# Worked example: maximum gap near the Fermi level, substitution energy and change in volume per atom of antimony-doped crystals

This exercise uses 13 antimony-doped crystals. Their maximum gap near the Fermi level, substitution energy and change in volume per atom come from calculations with PBEsol in the unnamed code.

```
crystal     crystal structure                                                                defect  max. gap near the Fermi level (eV)  substitution energy (eV)  change in volume (%)
Si4Ge                    R-3m                                            Sb-doped, cell of 40 atoms                                 0.2                      0.90                  1.17
SiGe                    P-6m2  Sb-doped, +0.8% biaxial strain in the (0001) plane, cell of 36 atoms                                 0.3                      0.83                  0.56
GaAs                 wurtzite                                            Sb-doped, cell of 48 atoms                                 0.4                      0.58                  1.02
Si5Ge6Sn                   C2                                            Sb-doped, cell of 48 atoms                                 0.4                      0.59                  0.03
Si9Ge5                    R3m                                            Sb-doped, cell of 42 atoms                                 0.4                      1.07                  0.93
Al4C3                    R-3m                                            Sb-doped, cell of 63 atoms                                 0.7                      5.64                  3.84
BP                   wurtzite                                            Sb-doped, cell of 72 atoms                                 0.8                      2.55                  1.30
TaCu3Se4                P-43m                                            Sb-doped, cell of 32 atoms                                 1.3                      2.07                  0.72
CuCSN                     R3m                                            Sb-doped, cell of 32 atoms                                 1.5                      1.86                  3.51
Hf3SiO8                  Immm                                            Sb-doped, cell of 48 atoms                                 1.6                      4.06                  2.86
Si2Ge3SnN8                R3m                                            Sb-doped, cell of 28 atoms                                 1.9                      4.87                  4.76
ZnSiN2                 Pna2_1                                            Sb-doped, cell of 32 atoms                                 2.0                      6.24                  4.06
AlN                  wurtzite                                            Sb-doped, cell of 72 atoms                                 2.1                      6.50                  1.61
```

The substitution energy ranges from 0.58 eV for Sb-doped GaAs to 6.50 eV for Sb-doped AlN. Crystals with a larger maximum gap near the Fermi level mostly have a higher substitution energy as well. The trend has exceptions. One is Sb-doped GaAs. Its maximum gap near the Fermi level is 0.4 eV, above the 0.2 eV of Sb-doped Si4Ge. But its substitution energy, 0.58 eV, is lower than the 0.90 eV of Sb-doped Si4Ge. On average, the substitution energy is 4.87 eV for the crystals that contain nitrogen, of which there are 4. It is 2.03 eV for the rest.